### Results for crystals of space group P3m1: densities of states near the Fermi level

Below: densities of states near the Fermi level for 10 crystals of space group P3m1, as calculated with PBE+D3(BJ) in GPAW. The column for mean atomic mass came from the chemical formula alone, not from any calculation.

\begin{tabular}{lrr}
\hline
crystal & DOS within 0.2 eV of the Fermi level (states/eV per atom) & mean atomic mass (u) \\
\hline
Hf3Te4Se2 & 0.244 & 133.76 \\
VSnTe4 & 0.751 & 113.34 \\
NbSbBr & 0.669 & 98.19 \\
AlIn2Sb2As & 0.044 & 95.84 \\
NbPtSe3S & 0.490 & 92.83 \\
ReSnTeS3 & 0.504 & 88.12 \\
NbAsBr & 0.710 & 82.58 \\
MoSnSe2S2 & 0.243 & 72.79 \\
ZrVSe3S & 0.345 & 68.52 \\
NbPBr & 0.887 & 67.93 \\
\hline
\end{tabular}

The density of states near the Fermi level and the mean atomic mass did not follow each other in any clear way here. The density of states near the Fermi level decreased steadily down the group: NbPBr 0.887 states/eV per atom, NbAsBr 0.710 states/eV per atom, NbSbBr 0.669 states/eV per atom. The mean atomic mass of Hf3Te4Se2 (133.76 u) differed clearly from that of MoSnSe2S2 (72.79 u), even though their density of states near the Fermi level was nearly equal (0.244 states/eV per atom and 0.243 states/eV per atom).

These calculations did not show whether all of these crystals can be made. Some of them exist only on paper.